# Memo on mean nearest-neighbour distance and elastic constant C44 of crystals that contain gallium

For 8 crystals that contain gallium I calculated the mean nearest-neighbour distance and elastic constant C44 with SevenNet-l3i5+D3(BJ) in SevenNet. The results are in the table that follows.

| crystal | structure | mean nearest-neighbour distance (Å) | C44 (GPa) |
|---|---|---|---|
| GaInS2 | P-6m2 | 2.4416 | 6 |
| GaInSeS | P-6m2 | 2.4948 | 6 |
| GaInSe2 | P-6m2 | 2.5575 | 7 |
| GaInTe2 | P-6m2 | 2.6909 | 7 |
| LuAlGa2S6 | R3 | 2.4082 | 21 |
| YGaIn4N6 | P3 | 2.0906 | 47 |
| ScGaIn2O6 | R3 | 2.0420 | 65 |
| Sc8AlGaN10 | R-3m | 2.1940 | 113 |

I see a tendency for the elastic constant C44 to run against the mean nearest-neighbour distance: where the mean nearest-neighbour distance is larger, the elastic constant C44 is mostly lower. I find that GaInSe2 and GaInS2 break the tendency. GaInSe2 has the larger mean nearest-neighbour distance (2.5575 Å to 2.4416 Å), while its elastic constant C44, 7 GPa, is higher than that of GaInS2, 6 GPa. The 3 crystals that contain sulfur have a mean elastic constant C44 of 11 GPa. For the others the mean is 48 GPa.